## Calculated shear modulus, elastic constant C12 and mean nearest-neighbour distance of crystals that contain niobium

For this exercise, 15 crystals that contain niobium were calculated with PET-OMat-S in UPET 0.3.1, and the table gives their shear modulus, elastic constant C12 and mean nearest-neighbour distance.

```
crystal     structure  shear modulus (GPa)  C12 (GPa)  mean nearest-neighbour distance (Å)
NbCr2RuC2        P4mm                   88        300                               1.9834
NbAl2Mo3N6       P3m1                  166        188                               2.0947
Nb3V2N5          R-3m                  101        185                               2.1335
HfTi3Nb2N6     P4/mmm                  131        233                               2.1360
TaNbVC3          P3m1                  183        169                               2.1723
HfNb2WN2         P4mm                   67        188                               2.1833
Hf3Nb2N5         R-3m                  122        164                               2.2401
TaNb4C5          R-3m                  159        172                               2.2407
TiNbCo4         F-43m                  105        138                               2.4913
Nb2InAsS4       P-3m1                   24         57                               2.5374
NbMn             R-3m                   26        141                               2.6007
Nb2VMoSi8      P4/mmm                  120        147                               2.6078
BaNbMnAs2       I-4m2                   28         52                               2.7504
NbW4           I4/mmm                  113        182                               2.7632
TiNbAl10         P312                   62         61                               2.8042
```

Here the mean nearest-neighbour distance and the elastic constant C12 tend to move in opposite directions. A case that runs against it is NbW4, whose mean nearest-neighbour distance of 2.7632 Å exceeds the 2.4913 Å of TiNbCo4, while its elastic constant C12 of 182 GPa is higher than the value for TiNbCo4, 138 GPa. Averaged over the 3 crystals that contain carbon, the elastic constant C12 is 214 GPa, against 145 GPa for the remaining crystals. With mean nearest-neighbour distances of 2.7504 Å and 2.7632 Å, BaNbMnAs2 and NbW4 are close in mean nearest-neighbour distance, but their elastic constants C12 (52 GPa and 182 GPa) are not. Of the crystals in the table, NbCr2RuC2 has the highest elastic constant C12, 300 GPa, and BaNbMnAs2 the lowest, 52 GPa.